### Current results on mean nearest-neighbour distance, elastic constant C13 and longitudinal speed of sound for crystals that contain antimony

I have now computed mean nearest-neighbour distance, elastic constant C13 and longitudinal speed of sound for 20 crystals that contain antimony with MACE-MPA-0+D3(BJ), running MACE 0.3.16, and the results are collected in the following table.

```
crystal,mean nearest-neighbour distance (Å),C13 (GPa),longitudinal speed of sound (km/s)
Li2NbSbO6 (R-3),1.97,93.90,7.28
GaAlSb2 (P3m1),2.65,32.63,4.34
KSbS2 (R-3m),2.88,31.14,4.45
AlGa2In2Sb5 (R3m),2.70,29.62,3.82
LaIn2SbO6 (P-3m1),2.18,92.69,5.39
CaMg2Sb2 (P-3m1),2.91,23.31,4.46
Ga4CdSb4S (R3m),2.58,30.43,3.94
Al4GaSb4P (R3m),2.56,39.79,4.81
GaIn3Sb2As2 (P-4m2),2.66,45.29,3.79
Ga4SbAs2P (P3m1),2.45,41.45,4.72
Ga6SbAs5 (P3m1),2.47,38.98,4.61
Al4SbAsP2 (R3m),2.40,55.84,6.26
AlGaIn3Sb5 (R3m),2.72,28.50,3.70
AlGa4Sb5 (I-4m2),2.65,45.84,4.13
Pb4BiSb3O14 (R-3m),2.22,96.00,4.94
InCdSbS (R3m),2.62,32.49,3.54
In4SbAsP2 (P-42m),2.62,50.89,4.13
B6Sb5N (P31m),1.98,76.35,5.41
In4SbAs2P (P3m1),2.64,34.00,3.91
CuSiSbS (R3m),2.27,32.89,4.49
```

Li2NbSbO6 comes out with the highest longitudinal speed of sound in the table, 7.28 km/s, while the lowest longitudinal speed of sound, 3.54 km/s, belongs to InCdSbS. On the whole, a smaller mean nearest-neighbour distance is mostly found in the crystals whose longitudinal speed of sound is higher.

The trend does not hold for CaMg2Sb2 and InCdSbS. Although the longitudinal speed of sound of CaMg2Sb2 is higher (4.46 km/s compared with 3.54 km/s), its mean nearest-neighbour distance of 2.91 Å is larger than the 2.62 Å of InCdSbS. For the 3 entries that contain oxygen, I get a mean longitudinal speed of sound of 5.87 km/s. The other crystals give a mean of 4.38 km/s.